# Crystals that contain strontium: formation energy, effective electron mass, band gap and effective hole mass

For 13 crystals that contain strontium, the formation energy, effective electron mass, band gap and effective hole mass were calculated with r2SCAN. The calculations were done in the unnamed code. The table shows the results.

```
crystal                formation energy (eV/atom)  electron mass (mₑ)  band gap (eV)  hole mass (mₑ)
SrCa2F6 (P-3m1)                           -4.2308                0.55          7.739             2.6
SrSc2ZrO6 (R32)                           -3.5196                0.76          3.688             0.9
BaSr4Ta2Nb2O15 (P3m1)                     -3.2690                0.84          3.677             1.5
SrMgO4 (P2_1/c)                           -1.9131                1.17          3.311             2.5
SrCaO4 (I422)                             -1.9730                0.77          3.248             1.2
SrAlGaS4 (P4/nbm)                         -1.5438                0.40          3.112             0.9
SrSnS2 (P2_1/c)                           -1.5061                0.37          1.549             0.3
SrPbO2 (P-3m1)                            -1.9318                0.53          1.226             0.8
Sr3Si2P4 (C2/c)                           -1.0418                0.41          1.213             1.3
SrCa2Ga3Ge3H3 (R3)                        -0.5469                0.27          0.771             0.3
Sr2Al3Ge3PbH3 (R3)                        -0.3621                0.27          0.760             0.6
Sr4AlGa3Si4H4 (P3m1)                      -0.5156                0.28          0.675             0.8
SrTiAl2O6 (P4/mmm)                        -2.8795                0.99          0.552             0.7
```

The formation energy and the effective electron mass seem to move in opposite directions. There may be exceptions to this. The trend does not hold for SrMgO4 and SrCa2F6. SrMgO4 has a formation energy of -1.9131 eV/atom, while SrCa2F6 has -4.2308 eV/atom. However, SrMgO4 has an effective electron mass of 1.17 mₑ, which is larger than the 0.55 mₑ of SrCa2F6. I split the table into two groups. The 6 crystals that contain oxygen have a mean effective electron mass of 0.84 mₑ. For the rest, the mean is 0.36 mₑ. SrMgO4 and SrPbO2 have nearly the same formation energy, -1.9131 eV/atom and -1.9318 eV/atom. Their effective electron mass, however, is clearly different: 1.17 mₑ against 0.53 mₑ.